The table lists mean nearest-neighbour distance, elastic constant C11, Young's modulus and transverse speed of sound for 11 crystals of space group P4/mbm, calculated with PET-OMAD-S in UPET 0.3.1.

```
crystal,mean nearest-neighbour distance (Å),C11 (GPa),Young's modulus (GPa),transverse speed of sound (km/s)
Nb3C2,2.29,448,336.1,3.91
Li2Cd5,2.91,75,33.0,1.32
Li2Ge5,2.72,90,74.7,2.30
YB2C2,1.75,520,321.4,5.44
LiLa2Rh2,2.89,79,50.5,1.58
Li2Ga5,2.68,81,52.0,1.92
Ta3B2,2.23,473,403.7,3.30
Ta3Ga2,2.55,305,259.2,2.71
LaB2C2,1.79,400,262.1,4.46
ScB2C2,1.71,559,292.9,5.90
Zr2TaGe2,2.64,246,191.9,2.83
```

Young's modulus ranges from 33.0 GPa for Li2Cd5 to 403.7 GPa for Ta3B2. As a tendency, Young's modulus is higher in crystals whose elastic constant C11 is higher. One exception: ScB2C2, with elastic constant C11 559 GPa, has a Young's modulus of 292.9 GPa, while Nb3C2, with elastic constant C11 448 GPa, has 336.1 GPa. So ScB2C2 has the higher elastic constant C11 but its Young's modulus is lower. The mean Young's modulus is 52.5 GPa among the 4 crystals that contain lithium and 295.3 GPa among the others. With only one element changing down its group, the Young's modulus does not move monotonically (ScB2C2 292.9 GPa, YB2C2 321.4 GPa, LaB2C2 262.1 GPa).